**Computed volumes per atom of crystals that contain beryllium**

For 9 crystals that contain beryllium, the volumes per atom were calculated with PBE in VASP. The results are given below. Mean atomic masses are taken from the chemical formulas, not from the calculations.

| crystal | mean atomic mass (u) | volume per atom (Å³) |
|---|---|---|
| BeS (wurtzite) | 20.54 | 14.51 |
| BeS (Pbam) | 20.54 | 14.79 |
| Mg2BeSeO2 (Pmmm) | 28.10 | 15.06 |
| BeCu2SiS4 (I-42m) | 36.55 | 16.93 |
| Be2Se3 (R3m) | 50.99 | 18.27 |
| BeCdS4 (I-4m2) | 41.61 | 19.25 |
| BeTe (rock salt) | 68.31 | 19.40 |
| BeTe (P6/mmm) | 68.31 | 21.11 |
| BeHg3Te4 (I-42m) | 140.15 | 32.59 |

Across the table, BeHg3Te4 is at the top end of the volume per atom range with 32.59 Å³, and BeS (wurtzite) is at the bottom end with 14.51 Å³. In general, a larger volume per atom goes with a higher mean atomic mass in this table.

The tendency does not hold for BeCdS4 and Be2Se3. Although BeCdS4 has a larger volume per atom (19.25 Å³ against 18.27 Å³), its mean atomic mass is lower (41.61 u against 50.99 u). Of the crystals listed, 3 contain tellurium. Their mean volume per atom is 24.37 Å³, while the others average 16.47 Å³.